Each row holds one of 9 crystals that contain tungsten. The columns give effective electron mass, volume per atom, density and formation energy. The values come from calculations with PBE+D3(BJ) in VASP.

| crystal | structure | electron mass (mₑ) | volume per atom (Å³) | density (g/cm³) | formation energy (eV/atom) |
|---|---|---|---|---|---|
| TaVW2O11 | R3m | 0.840 | 15.0 | 5.720 | −2.2527 |
| W2Mo2SeS7 | Pm | 0.632 | 17.6 | 6.782 | −0.9331 |
| W2MoSe2S4 | Cm | 0.571 | 18.1 | 7.640 | −0.8477 |
| W3MoTe2SeS5 | Pm | 0.599 | 19.6 | 8.069 | −0.6761 |
| WMoO4 | P-6m2 | 0.650 | 11.5 | 8.271 | −1.9018 |
| W2SeS3 | R3m | 0.529 | 17.9 | 8.375 | −0.8416 |
| WMoTe3S | Pmn2_1 | 0.680 | 22.7 | 8.471 | −0.3174 |
| W2TeS3 | P3m1 | 0.437 | 18.9 | 8.659 | −0.6752 |
| W2Se3S | P3m1 | 0.469 | 19.2 | 9.171 | −0.6457 |

At −0.3174 eV/atom, WMoTe3S has the highest formation energy in the table. At the other end stands TaVW2O11, with −2.2527 eV/atom. The volume per atom and the formation energy tend to rise together in this table. One exception is TaVW2O11. Its volume per atom of 15.0 Å³ exceeds the 11.5 Å³ of WMoO4. Its formation energy, −2.2527 eV/atom, is nevertheless lower than the −1.9018 eV/atom of WMoO4. The mean formation energy is −0.5562 eV/atom for crystals that contain tellurium. There are 3 of them. The remaining crystals average −1.2371 eV/atom.

Whether these crystals can all be made is not shown by such calculations. Some are purely hypothetical.